# Crystals of space group R3m: calculated densities of states near the Fermi level

Calculated values of densities of states near the Fermi level are reported here for 8 crystals of space group R3m. They were obtained with VASP 6.6.1 at the LAK level. Structural relaxation had been carried out with PBE before the present calculations. We note that the mean atomic mass follows from the composition and was not computed.

| crystal | DOS within 0.2 eV of the Fermi level (states/eV per atom) | mean atomic mass (u) |
|---|---|---|
| SnPbBiSb | 0.45 | 164.2 |
| SnPbBiAs | 0.40 | 152.5 |
| SnPbBiP | 0.39 | 141.5 |
| GaAg3Au3Sb | 0.27 | 138.3 |
| PbSb2P2I2 | 0.54 | 109.5 |
| ZrNbPb2O6 | 0.39 | 69.5 |
| Hf2Ti2CN3 | 0.35 | 63.3 |
| Ti4VCN4 | 0.46 | 31.0 |

Across the table, the density of states near the Fermi level is highest for PbSb2P2I2 (0.54 states/eV per atom) and lowest for GaAg3Au3Sb (0.27 states/eV per atom). No clear relation between the density of states near the Fermi level and the mean atomic mass is apparent in this table. In the series SnPbBiP 0.39 states/eV per atom, SnPbBiAs 0.40 states/eV per atom, SnPbBiSb 0.45 states/eV per atom, only one element is replaced by the next heavier member of its group, and the density of states near the Fermi level grows with every substitution.